Table of lattice parameter c and mean nearest-neighbour distance for crystals of space group P6mm

The following table collects the calculated lattice parameter c and mean nearest-neighbour distance of 10 crystals of space group P6mm. The calculations were carried out in VASP at the PBEsol level. Mean atomic masses are included for reference. They are fixed by the formula and are not calculated quantities.

| crystal | mean atomic mass (u) | c (Å) | mean nearest-neighbour distance (Å) |
|---|---|---|---|
| BaW6O18 | 61.1 | 7.62 | 1.9430 |
| TlW6O18 | 63.8 | 7.62 | 1.9507 |
| VCo6Si3Ge3 | 54.4 | 7.50 | 2.3540 |
| TiCo6Si3Ge3 | 54.1 | 7.52 | 2.3572 |
| NbCo6Si3Ge3 | 57.6 | 7.55 | 2.3594 |
| TiCo6SiGe5 | 61.0 | 7.62 | 2.4069 |
| HfCo6SiGe5 | 71.0 | 7.67 | 2.4128 |
| ZrCo6SiGe5 | 64.3 | 7.67 | 2.4144 |
| Ni2HgSn | 109.2 | 8.61 | 2.5900 |
| BaLaAl2Si2 | 64.4 | 9.24 | 2.7882 |

The lattice parameter c ranges from 7.50 Å for VCo6Si3Ge3 to 9.24 Å for BaLaAl2Si2. The lattice parameter c and the mean atomic mass tend to rise together across the table.

The tendency does not hold for TiCo6Si3Ge3 and VCo6Si3Ge3. With a lattice parameter c of 7.52 Å, TiCo6Si3Ge3 exceeds VCo6Si3Ge3 (7.50 Å), but the mean atomic mass of TiCo6Si3Ge3, 54.1 u, is lower than that of VCo6Si3Ge3, 54.4 u. The mean lattice parameter c is 7.59 Å over the 6 crystals that contain germanium and 8.27 Å over the remaining ones.